Calculations with vdW-DF-cx in SIESTA were performed for 14 crystals with the rock-salt structure, and the resulting volume per atom and maximum zone-centre phonon frequency without LO shift are collected in the table below. The values of the mean atomic mass follow directly from the chemical formula and are not calculated results.

| crystal | mean atomic mass (u) | volume per atom (Å³) | max. phonon at Γ, no LO shift (cm⁻¹) |
|---|---|---|---|
| RbBr | 82.69 | 41.0 | 92 |
| LaAs | 106.92 | 29.0 | 126 |
| RbH | 43.24 | 27.0 | 430 |
| HfB | 94.65 | 13.9 | 468 |
| NaF | 20.99 | 13.1 | 237 |
| ZrN | 52.62 | 11.9 | 497 |
| HfN | 96.25 | 11.5 | 510 |
| ScN | 29.48 | 11.3 | 309 |
| NbC | 52.46 | 11.1 | 545 |
| TaC | 96.48 | 11.1 | 557 |
| NbN | 53.46 | 10.6 | 399 |
| TiC | 29.94 | 10.0 | 538 |
| TiN | 30.94 | 9.4 | 545 |
| VC | 31.48 | 8.9 | 569 |

A larger volume per atom tends to go with a lower maximum zone-centre phonon frequency without LO shift in this table. An exception is found in HfN and NbN: HfN has the larger volume per atom of the two (11.5 Å³ against 10.6 Å³), yet its maximum zone-centre phonon frequency without LO shift is higher than that of NbN (510 cm⁻¹ against 399 cm⁻¹).

The volume per atom is nearly the same for ScN and NbC, at 11.3 Å³ and 11.1 Å³. Their maximum zone-centre phonon frequency without LO shift, however, is 309 cm⁻¹ and 545 cm⁻¹. The largest volume per atom in the table is found for RbBr (41.0 Å³), the smallest for VC (8.9 Å³).